**Calculated change in volume per atom and distance to the site's neighbours for point defects in crystals that contain sulfur**

This page collects calculated change in volume per atom and distance to the site's neighbours for 9 point defects in crystals that contain sulfur. The calculations used PET-OMat-S+D3(BJ) in UPET.

| crystal | crystal structure | defect | change in volume (%) | mean distance to neighbours (Å) |
|---|---|---|---|---|
| Mo2Se3S | P-6m2 | 5.56% I | 1.29 | 2.7364 |
| PtSnS | P2_13 | 25% I | 7.36 | 2.7226 |
| HfSnS4 | P-3m1 | As-doped, cell of 24 atoms | -0.39 | 2.6914 |
| GeSnS4 | P3m1 | 25% Cl | 4.88 | 2.6899 |
| Zn2SeS | R3m | In-doped, cell of 28 atoms | 2.35 | 2.5536 |
| W3MoSe6S2 | P3m1 | Cl-doped, cell of 36 atoms | 0.40 | 2.5048 |
| AgGaS2 | I-42d | 6.25% In | 0.83 | 2.4625 |
| PtSnSe2S2 | P2/m | Rh-doped, cell of 24 atoms | -1.50 | 2.4604 |
| TiPb2S6 | P-3m1 | 4.17% N | -2.57 | 2.2708 |

On the whole, the distance to the site's neighbours is larger in crystals whose change in volume per atom is larger. An example against the trend: GeSnS4 with 25% Cl has a change in volume per atom of 4.88 %, Mo2Se3S with 5.56% I one of 1.29 %. The distance to the site's neighbours of GeSnS4 with 25% Cl is 2.6899 Å, which is smaller than 2.7364 Å for Mo2Se3S with 5.56% I.

Another exception is In-doped Zn2SeS compared with As-doped HfSnS4. The larger change in volume per atom belongs to In-doped Zn2SeS, with 2.35 % versus -0.39 % for As-doped HfSnS4. The distance to the site's neighbours of In-doped Zn2SeS is still smaller, at 2.5536 Å versus 2.6914 Å for As-doped HfSnS4. The mean distance to the site's neighbours is 2.6411 Å for the 4 crystals that contain tin. It is 2.5056 Å for all other entries. Of all entries, Mo2Se3S with 5.56% I has the largest distance to the site's neighbours, 2.7364 Å. TiPb2S6 with 4.17% N has the smallest one, 2.2708 Å.